For this part of the report we calculated the minimum direct gaps of 10 crystals of space group R32 using HSE06@PBE in GPAW, and the results are collected in the table. We did not relax the structures in this step. They had already been relaxed with PBEsol. The mean atomic mass column is simply worked out from each formula.

| crystal | mean atomic mass (u) | minimum direct gap (eV) |
|---|---|---|
| LuYAl2O6 | 41.38 | 7.341 |
| LaLu2YO6 | 67.38 | 5.860 |
| NaLiTa2O6 | 48.78 | 4.921 |
| KLiTa2O6 | 50.39 | 4.377 |
| RbLiTa2O6 | 55.03 | 4.150 |
| KTa2AgO6 | 60.49 | 4.030 |
| Na2NbNO6 | 24.89 | 4.002 |
| KP2HO6 | 19.80 | 2.070 |
| BaAl2SnO6 | 40.60 | 1.727 |
| LaYAl2Se6 | 75.56 | 1.488 |

The minimum direct gap and the mean atomic mass do not seem to be connected in any clear way here.